# Films that contain cobalt: work function, density of states near the Fermi level and maximum atomic spin moment

The table below lists the work function, density of states near the Fermi level and maximum atomic spin moment of 7 films that contain cobalt, calculated with RPBE in GPAW. These values were computed on structures that had already been relaxed with PBEsol.

| crystal | crystal structure | film | work function (eV) | DOS within 0.2 eV of the Fermi level (states/eV per atom) | max. spin moment of an atom (μB) |
|---|---|---|---|---|---|
| CoW(11-20) | WC type | 5.4 Å | 4.1 | 1.1 | 0.841 |
| Co6Ru(100) | C2/m | 3.9 Å | 3.9 | 1.6 | 1.796 |
| CoIr2(0001) | CdI2 type | 6.4 Å | 5.3 | 1.6 | 1.873 |
| CoCu(10-10) | NiAs type | 8.5 Å | 4.0 | 0.9 | 1.681 |
| AlCo3B2(010) | – | 11 Å, Al at the surface | 3.0 | 0.6 | 0.567 |
| FeCoPt(100) | Imm2 | 5.3 Å | 4.4 | 1.0 | 2.996 |
| Co3Ag2Pd(11-20) | – | 8 Å, Pd at the surface | 4.4 | 1.1 | 1.934 |

CoIr2(0001) has the largest work function in the table, 5.3 eV, and AlCo3B2(010) the smallest, 3.0 eV. As a rule, a larger maximum atomic spin moment goes with a larger work function in this table, with some exceptions. Co6Ru(100) and CoW(11-20) go against this. The maximum atomic spin moment of Co6Ru(100) is larger (1.796 μB against 0.841 μB), but its work function is smaller than that of CoW(11-20) (3.9 eV against 4.1 eV).